Calculated density, formation energy and lattice parameter b of crystals of space group P2/m that contain sulfur

The 8 crystals of space group P2/m that contain sulfur below are listed with their density, formation energy and lattice parameter b, computed by PBEsol in Quantum ESPRESSO 7.5.

```
crystal,density (g/cm³),formation energy (eV/atom),b (Å)
Pb6TeSe2S3,8.06,-0.490,4.2892
WMoSO9,4.86,-1.445,3.7225
Li2TiNiS4,3.40,-1.097,3.3591
NiCuSe2S2,5.72,-0.212,3.6375
Li2HfNiS4,4.81,-1.176,3.4348
Li2ZrNiS4,3.68,-1.167,3.4430
La4SeSO4,6.15,-3.185,4.0345
Ti2NbVS8,3.88,-1.086,3.2856
```

NiCuSe2S2 has the highest formation energy in the table, −0.212 eV/atom. The lowest is that of La4SeSO4, −3.185 eV/atom. Sorting by formation energy does not bring the values of lattice parameter b into any recognizable order. Down the group, the formation energy decreases at each step: Li2TiNiS4 −1.097 eV/atom, Li2ZrNiS4 −1.167 eV/atom, Li2HfNiS4 −1.176 eV/atom.